Crystals of two elements: density and formation energy

This table contains 12 crystals of two elements and their density and formation energy, each calculated with PET-OMAD-S in UPET 0.3.1.

| crystal | structure | density (g/cm³) | formation energy (eV/atom) |
|---|---|---|---|
| ScAg2 | I4/mmm | 8.02 | -0.33 |
| LiCu5 | P6/mmm | 6.76 | 0.07 |
| Nb2Te3 | C2/m | 7.94 | -0.46 |
| NaBr | rock salt | 3.27 | -1.66 |
| LiPt5 | P6/mmm | 15.85 | -0.07 |
| BAs | zinc blende | 5.22 | -0.02 |
| Ti3Nb | I4/mmm | 5.86 | 0.07 |
| PdIr2 | I4/mmm | 19.12 | 0.06 |
| TaAl | R-3m | 10.28 | -0.09 |
| Si5C | Imm2 | 2.61 | 0.10 |
| NbRh | P4/mmm | 10.62 | -0.42 |
| TlHg | CsCl type | 12.68 | -0.02 |

The density and the formation energy show no clear relation in this table. Of the crystals listed, PdIr2 has the highest density (19.12 g/cm³) and Si5C the lowest density (2.61 g/cm³).